For 13 films that contain oxygen, the table gives electron affinity, minimum direct gap and ionisation energy as calculated with PBE+D3 in SIESTA 5.4.2. The crystal structures come from an earlier relaxation with PBE.

```
crystal         crystal structure                    film  electron affinity (eV)  minimum direct gap (eV)  ionisation energy (eV)
AlInO3(010)                    Cc                  12.3 Å                   4.421                     2.06                    6.45
MgZnO2(11-20)                P3m1                   8.2 Å                   3.285                     2.17                    5.46
In2Si2O7(110)                C2/m                  10.5 Å                   5.130                     2.13                    7.11
Ga2O3(100)                   C2/m                  18.2 Å                   5.048                     1.93                    6.97
AlGaO3(11-20)                 R3c                   4.9 Å                   4.865                     1.89                    6.75
CsClO4(001)                 F-43m                   4.0 Å                   0.642                     5.89                    6.51
Mg2As2O7(110)                C2/m                  10.4 Å                   4.111                     3.22                    7.30
NaLaSeO(11-20)                R3m                   4.0 Å                   1.631                     3.00                    4.53
GeSnO4(110)                I4_1md                   4.7 Å                   6.111                     1.94                    8.05
SiO2(110)                  rutile                   6.0 Å                   4.137                     4.00                    8.14
Si2SO3(001)                     –   7 Å, S at the surface                   3.877                     2.97                    6.83
Si2SeO3(001)                    –  7 Å, Se at the surface                   3.796                     2.51                    6.27
SnO2(0001)                 P3_221                   6.4 Å                   6.473                     1.58                    7.97
```

In most cases, the crystals with the larger minimum direct gap have the smaller electron affinity. Against this tendency, SiO2(110) has a larger minimum direct gap than MgZnO2(11-20) (4.00 eV against 2.17 eV) and yet a larger electron affinity (4.137 eV against 3.285 eV).